### Data on crystals of space group R3m: maximum zone-centre phonon frequency without LO shift, density and formation energy

This table gives maximum zone-centre phonon frequency without LO shift, density and formation energy for 18 crystals of space group R3m. They were computed in SevenNet at the SevenNet-l3i5 level. The mean atomic mass is not a calculated result but follows from the formula.

| crystal | max. phonon at Γ, no LO shift (cm⁻¹) | mean atomic mass (u) | density (g/cm³) | formation energy (eV/atom) |
|---|---|---|---|---|
| Al5As2P3 | 425.37 | 38 | 2.9 | -0.586 |
| Al5SbAs3P | 388.76 | 51 | 3.5 | -0.436 |
| Al2GaB2N5 | 1103.56 | 22 | 4.0 | -0.814 |
| MgAlInO4 | 670.48 | 33 | 4.7 | -2.402 |
| ScGaCuO4 | 620.45 | 35 | 5.0 | -2.007 |
| ZrTiSn2O6 | 744.86 | 47 | 5.5 | -2.328 |
| BaCeO2F2 | 585.12 | 58 | 5.7 | -3.512 |
| Ge2SnPb | 205.89 | 118 | 6.3 | 0.110 |
| HgSiSnO | 546.78 | 91 | 6.3 | -0.121 |
| KLiTa2O6 | 923.20 | 50 | 6.5 | -2.640 |
| SnPbSeS | 188.04 | 109 | 6.6 | -0.482 |
| In2Pd3PCl | 388.05 | 88 | 7.5 | -0.491 |
| GePb2C | 399.25 | 125 | 7.9 | 0.976 |
| HfNbPb2O6 | 710.70 | 78 | 9.1 | -2.223 |
| InAg3Au | 143.98 | 127 | 11.0 | 0.019 |
| Hf2TaNb2C5 | 648.92 | 78 | 11.0 | -0.773 |
| Hf7NbC4 | 638.48 | 116 | 11.7 | -0.715 |
| AlNiPtIr | 379.58 | 118 | 14.1 | -0.312 |

The highest density in the table belongs to AlNiPtIr, at 14.1 g/cm³, and the lowest to Al5As2P3, at 2.9 g/cm³. Where the mean atomic mass is higher, the density is mostly higher too. Ge2SnPb and Hf2TaNb2C5 go against this tendency. The mean atomic mass of Ge2SnPb is higher (118 u against 78 u), yet its density is lower: 6.3 g/cm³ against 11.0 g/cm³. The volume per atom of Ge2SnPb is 31.18 Å³, against 11.81 Å³ for Hf2TaNb2C5. This explains why Ge2SnPb is the less dense crystal despite its heavier atoms, since density is mean atomic mass over volume per atom. Of the crystals, 3 contain hafnium. Their mean density is 10.6 g/cm³, compared with 6.5 g/cm³ for the remainder.